Crystals that contain tin: Young's modulus and Poisson's ratio

For 7 crystals that contain tin, Young's modulus and Poisson's ratio were calculated with tblite at the GFN1-xTB level, and the results are collected below. As for the mean atomic mass, it is given by the formula rather than computed.

```
crystal     structure  Young's modulus (GPa)  Poisson's ratio  mean atomic mass (u)
SiGe4Sn3        P-43m                     65            0.342                  84.3
SiSn      zinc blende                     64            0.333                  73.4
Si6GeSn5           Cm                     68            0.341                  69.6
Si2GeSn          P31m                     84            0.318                  61.9
Si4Sn            C2/m                     97            0.298                  46.2
Si5Sn            P2/m                     99            0.291                  43.2
Si9Sn2C            P3                    114            0.308                  41.8
```

Among these crystals, SiGe4Sn3 has the highest Poisson's ratio (0.342) and Si5Sn the lowest (0.291). Crystals with a higher mean atomic mass mostly have a higher Poisson's ratio as well, though not in every case. For SiSn and Si6GeSn5, things go the other way: SiSn leads in mean atomic mass with 73.4 u against 69.6 u, but its Poisson's ratio is lower, at 0.333 compared with 0.341.